Listed below are the Grüneisen parameter, mean nearest-neighbour distance, longitudinal speed of sound and linear thermal expansion coefficient at 300 K of 12 crystals with the rock-salt structure, each computed at the PET-OMAD-S level with UPET.

```
crystal  Grüneisen parameter at 300 K  mean nearest-neighbour distance (Å)  longitudinal speed of sound (km/s)  linear thermal expansion at 300 K (×10⁻⁶/K)
TiB                             1.244                                2.245                                 7.7                                            7
CaO                             1.527                                2.383                                 7.8                                           12
MgO                             1.607                                2.109                                 9.7                                           11
KCl                             1.633                                3.121                                 3.9                                           40
KBr                             1.641                                3.275                                 3.0                                           43
NaBr                            1.665                                2.967                                 3.4                                           41
NaI                             1.692                                3.205                                 2.7                                           44
RbF                             1.762                                2.806                                 3.5                                           37
TlI                             1.938                                3.436                                 1.9                                           39
BaO                             2.063                                2.755                                 4.5                                           18
InTe                            2.340                                3.074                                 3.1                                           24
ZnO                             2.581                                2.134                                 6.2                                           18
```

When the crystals were compared pairwise, the one with the higher longitudinal speed of sound usually had the smaller mean nearest-neighbour distance. For CaO and ZnO, the relation was reversed: CaO had the higher longitudinal speed of sound (7.8 km/s, compared with 6.2 km/s), yet its mean nearest-neighbour distance (2.383 Å) was larger than that of ZnO (2.134 Å). Another exception concerned KCl and NaBr. The longitudinal speed of sound of KCl, 3.9 km/s, was higher than the 3.4 km/s of NaBr, whereas its mean nearest-neighbour distance, 3.121 Å, was larger than the 2.967 Å found for NaBr. Among these crystals, the mean nearest-neighbour distance reached its maximum of 3.436 Å for TlI and its minimum of 2.109 Å for MgO.